Using VASP 6.6.1 and PBE, we calculated the minimum optical phonon frequency, refractive index and minimum direct gap for 16 crystals of space group R-3c, and the table shows the results.

```
crystal    min. optical phonon at Γ (cm⁻¹)  long-wavelength refractive index  minimum direct gap (eV)
SO3                                 -215.9                               2.6                     1.56
Mg4PdO6                             -105.4                               2.3                     1.97
Ca4PdO6                              104.4                               2.3                     1.79
Sr4PdO6                               77.4                               2.2                     1.57
Sr3CaPtO6                            104.7                               2.1                     2.30
CdSiO3                               102.9                               2.1                     2.40
YAlO3                                 25.1                               2.1                     5.08
CaSiO3                                56.0                               2.0                     3.76
GaBO3                                205.6                               1.9                     3.77
InBO3                                148.4                               1.9                     3.02
AgNO3                                 34.5                               1.9                     1.88
LuBO3                                102.9                               1.9                     5.33
ZnCO3                                139.0                               1.8                     4.49
LiNO3                                114.7                               1.6                     3.36
GaF3                                 119.2                               1.5                     4.62
AlF3                                  69.4                               1.4                     7.56
```

Crystals with a higher refractive index tend to have a smaller minimum direct gap, though not in every case. Not every crystal fits. YAlO3 has a refractive index of 2.1 and LiNO3 one of 1.6, so the refractive index of YAlO3 is higher. Yet the minimum direct gap of YAlO3 is larger: 5.08 eV against 3.36 eV. CdSiO3 and AgNO3 break the pattern too: CdSiO3 has the higher refractive index (2.1 against 1.9), yet its minimum direct gap is larger than that of AgNO3 (2.40 eV against 1.88 eV). Swap one element for the next one down its group, and the minimum direct gap goes down every time: Mg4PdO6 1.97 eV, Ca4PdO6 1.79 eV, Sr4PdO6 1.57 eV. Imaginary phonon frequencies are written as negative values in the table below. Any such value is a sign that the structure cannot stay stable in this form.